Here you find calculated band gaps for 6 crystals with the antifluorite structure. The method is HSE06, and the program is the unnamed code. Before these calculations, the structures were relaxed with a different method, r2SCAN. The mean atomic mass is not a calculated result. It follows from the formula.

```
crystal  band gap (eV)  mean atomic mass (u)
Li2O             6.654                  9.96
In2Ir            0.000                140.62
Mg2Ge            0.517                 40.41
Li2S             4.334                 15.31
Be2C             1.912                 10.01
Al2Pt            0.000                 83.01
```

As a rule, a larger band gap comes with a lower mean atomic mass. There may be exceptions. Take Li2S and Be2C. The band gap of Li2S is larger (4.334 eV vs. 1.912 eV), but its mean atomic mass is higher (15.31 u vs. 10.01 u). This goes against the trend.